This table covers 12 crystals that contain lead. The columns give minimum direct gap, formation energy and volume per atom, calculated with SCAN using VASP 6.6.1.

| crystal | structure | minimum direct gap (eV) | formation energy (eV/atom) | volume per atom (Å³) |
|---|---|---|---|---|
| PbTe | NiAs type | 0.3 | -0.3682 | 34.9 |
| Pb3Te2Se | C2/m | 0.8 | -0.4637 | 32.5 |
| Pb2TeS | P3m1 | 1.1 | -0.4466 | 31.4 |
| Rb2PbCl6 | Fm-3m | 1.3 | -1.5400 | 29.5 |
| Ba3PbO4 | Amm2 | 2.6 | -2.4789 | 20.5 |
| ZrPbBi2O6 | Pmm2 | 1.3 | -1.7865 | 17.2 |
| Li2PbO2 | C2/c | 2.8 | -1.6105 | 14.2 |
| SrHf2PbO6 | Fm-3m | 3.6 | -3.2773 | 13.7 |
| SrHf2PbO6 | P4/mmm | 3.7 | -3.2755 | 13.7 |
| Mg4SiPbO8 | F-43m | 2.3 | -2.5895 | 10.6 |
| ZrAl2PbO6 | R32 | 3.1 | -2.9006 | 10.3 |
| ZrAl2PbO6 | P4/mmm | 3.1 | -2.8652 | 10.1 |

PbTe has the largest volume per atom in the table, at 34.9 Å³. ZrAl2PbO6 (P4/mmm) has the smallest, at 10.1 Å³. On the whole, the volume per atom follows the formation energy upward. ZrAl2PbO6 (P4/mmm) and SrHf2PbO6 (Fm-3m) go against the tendency. The formation energy is higher for ZrAl2PbO6 (P4/mmm), at -2.8652 eV/atom against -3.2773 eV/atom. Its volume per atom is still smaller, at 10.1 Å³ against 13.7 Å³. Li2PbO2 likewise runs against the tendency when compared with Ba3PbO4. The formation energy of Li2PbO2 is -1.6105 eV/atom, which is higher than the -2.4789 eV/atom of Ba3PbO4. Its volume per atom, however, is 14.2 Å³ and thus smaller than 20.5 Å³. The mean volume per atom is 13.8 Å³ among the 8 crystals that contain oxygen. It is 32.1 Å³ among the others.